This table contains 11 crystals of space group P4/mmm together with their minimum optical phonon frequency and elastic constant C13. None of the values were taken from elsewhere, since I calculated all of them with PBE in the unnamed code.

```
crystal    min. optical phonon at Γ (cm⁻¹)  C13 (GPa)
GaInS2                                  54       38.2
K2CaIN                                 -71       12.7
AlFe2Co                                188      141.4
Ti2MnIr                                161      125.0
TiVZn6                                 110       88.6
HfTaC2                                 157      123.2
BaSrNb2O6                               67       99.0
Li2ZnSeO                               -36       54.7
TiAlIr2                                 90      165.9
K2TaVO6                               -564       80.6
Fe2NiRu                                142      127.7
```

In general I found that a higher elastic constant C13 goes together with a higher minimum optical phonon frequency, but not in every case. For TiAlIr2 and Ti2MnIr, the relation is reversed. The elastic constant C13 of TiAlIr2 is higher (165.9 GPa against 125.0 GPa), but its minimum optical phonon frequency is lower (90 cm⁻¹ against 161 cm⁻¹). I found the highest elastic constant C13 for TiAlIr2, at 165.9 GPa, while the lowest belongs to K2CaIN, at 12.7 GPa. The 3 crystals that contain titanium have a mean elastic constant C13 of 126.5 GPa, while the others have a mean of 84.7 GPa. In the table, a negative frequency stands for an imaginary one, which means the structure is not stable in this form.